### Calculated values of minimum direct gaps for crystals that contain sulfur

Calculations with HSE06@PBE in GPAW were carried out for 13 crystals that contain sulfur. The resulting minimum direct gaps are summarized in the table. The geometries used here had been obtained beforehand by relaxation with PBEsol. It should be kept in mind that the mean atomic mass follows from the formula and is not a calculated result.

| crystal | structure | mean atomic mass (u) | minimum direct gap (eV) |
|---|---|---|---|
| Cs4SnS4 | P-43m | 86.5 | 3.484 |
| BaMoS4 | I4_1/a | 60.3 | 1.965 |
| Al2S3 | R-3c | 30.0 | 3.707 |
| BaCa2S3 | P-3m1 | 52.3 | 3.618 |
| Na3PS4 | I-43m | 28.5 | 3.342 |
| Cd3SeS2 | P31m | 80.1 | 1.798 |
| GeS | R3m | 52.3 | 0.324 |
| CsNaS | P4/nmm | 62.7 | 3.783 |
| Sr2SO | R-3m | 55.8 | 4.042 |
| Ge3SnS4 | Cm | 58.1 | 1.400 |
| SrSnS3 | Pnma | 60.5 | 1.778 |
| BaCaS2 | R-3m | 60.4 | 3.503 |
| Zn2Pb2SeS3 | P3m1 | 90.0 | 2.039 |

The minimum direct gap and the mean atomic mass do not appear to be related in any systematic way here. Values of the minimum direct gap range from 0.324 eV for GeS to 4.042 eV for Sr2SO. A similar minimum direct gap does not imply a similar mean atomic mass, as shown by Cs4SnS4 (3.484 eV, 86.5 u) and BaCaS2 (3.503 eV, 60.4 u).